## Elastic constant C11, Young's modulus, elastic constant C44 and mean nearest-neighbour distance for a set of crystals that contain copper

The 11 crystals that contain copper in the table are listed with their elastic constant C11, Young's modulus, elastic constant C44 and mean nearest-neighbour distance. These were obtained from calculations with PET-OMat-S in UPET 0.3.1.

| crystal | structure | C11 (GPa) | Young's modulus (GPa) | C44 (GPa) | mean nearest-neighbour distance (Å) |
|---|---|---|---|---|---|
| Ta2AlCu | P4/mmm | 286 | 161 | 106.4 | 2.78 |
| NiCuRu4 | P-3m1 | 428 | 286 | 89.7 | 2.62 |
| CrInCuRu | P4mm | 129 | 97 | 78.6 | 2.59 |
| TiCu2Ag | I-4m2 | 139 | 86 | 74.4 | 2.71 |
| Cd3CoCu3Ag | P4mm | 117 | 72 | 47.2 | 2.67 |
| CuAgPtSn | F-43m | 121 | 40 | 45.8 | 2.79 |
| CoCu2Sn | P4mm | 143 | 94 | 45.2 | 2.55 |
| Mg2InCuS4 | I-42m | 77 | 60 | 31.7 | 2.39 |
| CuAgSn2 | P-3m1 | 80 | 47 | 24.1 | 2.72 |
| Zn2CdCuO4 | P3m1 | 150 | 77 | 23.6 | 2.02 |
| SrCuSb | half-Heusler | 96 | 28 | 2.4 | 2.94 |

A higher elastic constant C44 generally goes with a higher Young's modulus. An exception: CuAgPtSn, with a higher elastic constant C44 than Zn2CdCuO4 (45.8 GPa against 23.6 GPa), has a Young's modulus of 40 GPa, which is lower than the 77 GPa of Zn2CdCuO4. In the table, Ta2AlCu has the highest elastic constant C44, at 106.4 GPa, and SrCuSb has the lowest elastic constant C44, at 2.4 GPa.